Calculated band gaps of crystals of space group Cmm2

The following values are calculated, not measured: band gaps for 7 crystals of space group Cmm2, obtained with WC in GPAW. Structural relaxation was carried out separately, with PBEsol, prior to these calculations. The mean atomic mass is not a result of the calculations. It follows directly from the formula.

| crystal | band gap (eV) | mean atomic mass (u) |
|---|---|---|
| NbV2WO8 | 0.00 | 42.2 |
| ZrTi2TaO8 | 0.00 | 41.3 |
| Al5Cu4Ag3 | 0.00 | 59.4 |
| WMoO6 | 1.02 | 47.0 |
| ZrTi2GeO8 | 1.45 | 32.3 |
| Si2GeSnO8 | 2.17 | 31.3 |
| ZrHfTi2O8 | 2.21 | 41.1 |

The band gap and the mean atomic mass broadly move in opposite directions. Crystals with a larger band gap mostly have a lower mean atomic mass. An exception is WMoO6: its band gap (1.02 eV) is larger than that of ZrTi2TaO8 (0.00 eV), yet its mean atomic mass (47.0 u) is higher than that of ZrTi2TaO8 (41.3 u).

Measured band gaps are generally larger than those obtained with WC.